**Crystals of two elements: density, mean nearest-neighbour distance, density of states near the Fermi level and bulk modulus**

What follows is a table of density, mean nearest-neighbour distance, density of states near the Fermi level and bulk modulus for 10 crystals of two elements, computed with PBE in VASP 6.6.1.

| crystal | density (g/cm³) | mean nearest-neighbour distance (Å) | DOS within 0.2 eV of the Fermi level (states/eV per atom) | bulk modulus (GPa) |
|---|---|---|---|---|
| LiPt2 (cubic Laves) | 12.85 | 2.7790 | 0.4 | 137.09 |
| HfC (rock salt) | 12.61 | 2.3236 | 0.1 | 240.75 |
| HfMn (CsCl type) | 12.22 | 2.7412 | 1.2 | 155.66 |
| NbNi3 (Cu3Au type) | 8.94 | 2.6046 | 1.6 | 200.95 |
| ZrCu (CsCl type) | 7.33 | 2.8340 | 1.4 | 118.03 |
| InAs (NiAs type) | 6.52 | 2.8916 | 0.4 | 59.48 |
| CaNi2 (cubic Laves) | 5.60 | 2.6927 | 0.9 | 91.21 |
| CaPd (CsCl type) | 5.49 | 3.0655 | 0.4 | 55.22 |
| SiSn (P-3m1) | 4.38 | 2.5723 | 0.3 | 49.52 |
| Si3C (R3m) | 2.70 | 2.0310 | 0.2 | 95.44 |

The highest density in the table belongs to LiPt2 at 12.85 g/cm³, and the lowest to Si3C at 2.70 g/cm³. There is a tendency for bulk modulus and density to rise together: where the bulk modulus is higher, the density is usually higher too. Compare NbNi3 with LiPt2: NbNi3 has the higher bulk modulus, 200.95 GPa against 137.09 GPa, while its density of 8.94 g/cm³ is lower than the 12.85 g/cm³ of LiPt2.

Measured volumes are usually a little smaller than those from PBE, so the calculated densities are slightly low.